The table below lists the maximum atomic spin moment and defect formation energy of 8 point defects in crystals that contain cobalt, calculated with PBE in Quantum ESPRESSO.

<table>
<tr><th>crystal</th><th>crystal structure</th><th>defect</th><th>max. spin moment of an atom (μB)</th><th>defect formation energy (eV)</th></tr>
<tr><td>Co3Sn2S2</td><td>R-3m</td><td>Co vacancy, cell of 27 atoms</td><td>0.181</td><td>0.517</td></tr>
<tr><td>TiCo6Mo</td><td>P-6m2</td><td>Ti-on-Co antisite (site 2 of 2), cell of 24 atoms</td><td>0.449</td><td>0.258</td></tr>
<tr><td>ZnCoO3</td><td>R-3</td><td>Co vacancy, cell of 39 atoms</td><td>0.998</td><td>5.520</td></tr>
<tr><td>ScCo2</td><td>cubic Laves</td><td>H interstitial, cell of 25 atoms</td><td>1.123</td><td>0.110</td></tr>
<tr><td>AlCo</td><td>P2_13</td><td>Co-on-Al antisite, cell of 32 atoms</td><td>1.697</td><td>2.195</td></tr>
<tr><td>Co</td><td>I4/mmm</td><td>Co vacancy, +2.4% biaxial strain in the (001) plane, cell of 26 atoms</td><td>1.823</td><td>1.850</td></tr>
<tr><td>Nb2MnCoSb2</td><td>R3m</td><td>Nb vacancy (10-fold site), cell of 23 atoms</td><td>1.831</td><td>2.455</td></tr>
<tr><td>CoRh</td><td>R-3m</td><td>Co-on-Rh antisite, cell of 32 atoms</td><td>1.957</td><td>-0.158</td></tr>
</table>

The defect formation energy did not follow the maximum atomic spin moment in any clear way here. Each defect was neutral, and atoms were exchanged with the pure elements in computing its energy.